**Calculated mean nearest-neighbour distance and minimum optical phonon frequency for crystals that contain oxygen**

This table lists the mean nearest-neighbour distance and minimum optical phonon frequency of 13 crystals that contain oxygen, calculated with PET-MAD-S 1.6 in UPET 0.3.1.

```json
[
  {"crystal": "Bi2SeO2", "structure": "I4/mmm", "mean nearest-neighbour distance (Å)": 2.513, "min. optical phonon at Γ (cm⁻¹)": 39.95},
  {"crystal": "Ba2TiMoO6", "structure": "P4/mmm", "mean nearest-neighbour distance (Å)": 2.160, "min. optical phonon at Γ (cm⁻¹)": 97.38},
  {"crystal": "BaSrTi2O6", "structure": "P4/mmm", "mean nearest-neighbour distance (Å)": 2.126, "min. optical phonon at Γ (cm⁻¹)": -154.65},
  {"crystal": "HfMoPbO6", "structure": "F-43m", "mean nearest-neighbour distance (Å)": 2.026, "min. optical phonon at Γ (cm⁻¹)": -90.74},
  {"crystal": "BaW2O6", "structure": "C2/m", "mean nearest-neighbour distance (Å)": 1.991, "min. optical phonon at Γ (cm⁻¹)": 83.61},
  {"crystal": "NbVMo2O8", "structure": "P2/m", "mean nearest-neighbour distance (Å)": 1.962, "min. optical phonon at Γ (cm⁻¹)": 71.01},
  {"crystal": "Ta3SbO10", "structure": "Pmm2", "mean nearest-neighbour distance (Å)": 1.926, "min. optical phonon at Γ (cm⁻¹)": -43.54},
  {"crystal": "WPbO4", "structure": "I4_1/amd", "mean nearest-neighbour distance (Å)": 1.908, "min. optical phonon at Γ (cm⁻¹)": 27.87},
  {"crystal": "LiNbO3", "structure": "R3m", "mean nearest-neighbour distance (Å)": 1.894, "min. optical phonon at Γ (cm⁻¹)": 154.66},
  {"crystal": "HfMoO5", "structure": "C2", "mean nearest-neighbour distance (Å)": 1.876, "min. optical phonon at Γ (cm⁻¹)": -82.58},
  {"crystal": "Ta2NbVO10", "structure": "Amm2", "mean nearest-neighbour distance (Å)": 1.811, "min. optical phonon at Γ (cm⁻¹)": -166.67},
  {"crystal": "Ra2SrP2O8", "structure": "R-3m", "mean nearest-neighbour distance (Å)": 1.793, "min. optical phonon at Γ (cm⁻¹)": -54.38},
  {"crystal": "ZnO2", "structure": "Pa-3", "mean nearest-neighbour distance (Å)": 1.690, "min. optical phonon at Γ (cm⁻¹)": 129.22}
]
```

The values of the minimum optical phonon frequency and of the mean nearest-neighbour distance appear unrelated across these crystals. Of the crystals listed, LiNbO3 has the highest minimum optical phonon frequency (154.66 cm⁻¹) and Ta2NbVO10 the lowest (-166.67 cm⁻¹). The table reports imaginary phonon frequencies as negative values. A structure with one or more of these is not stable in the form listed.